Results for crystals that contain tin: effective hole mass and minimum direct gap

Using PW91 in SIESTA, we computed the effective hole mass and minimum direct gap of 11 crystals that contain tin. The table summarizes these results. Before computing these properties, we relaxed each structure with PBEsol. Unlike the other columns, the mean atomic mass comes from the formula.

| crystal | mean atomic mass (u) | hole mass (mₑ) | minimum direct gap (eV) |
|---|---|---|---|
| Si4SnC5 (R3m) | 29 | 0.595 | 2.7 |
| Ti3SnO8 (R-3) | 33 | 0.769 | 1.9 |
| SiSn2CO8 (P3m1) | 34 | 2.700 | 1.1 |
| SiGe2SnO8 (Imm2) | 35 | 1.382 | 1.6 |
| TiSiSn2O8 (P3m1) | 37 | 2.770 | 2.9 |
| SiSnC2 (P3m1) | 43 | 0.447 | 2.1 |
| Sr2TiSnO6 (P4/m) | 44 | 1.112 | 3.1 |
| MgCdSnO3 (P3m1) | 51 | 1.441 | 0.7 |
| Sr2HfSnO6 (P4/m) | 57 | 1.129 | 3.9 |
| TiSnPb2O6 (P4/mmm) | 68 | 0.479 | 1.8 |
| PtSn3SeS7 (R3m) | 71 | 0.918 | 0.8 |

In this set, the minimum direct gap does not follow the effective hole mass in any clear way. For the 8 crystals that contain oxygen, the effective hole mass averages 1.473 mₑ. For the others, it averages 0.653 mₑ. Among these crystals, the effective hole mass is largest for TiSiSn2O8 (2.770 mₑ). It is smallest for SiSnC2 (0.447 mₑ).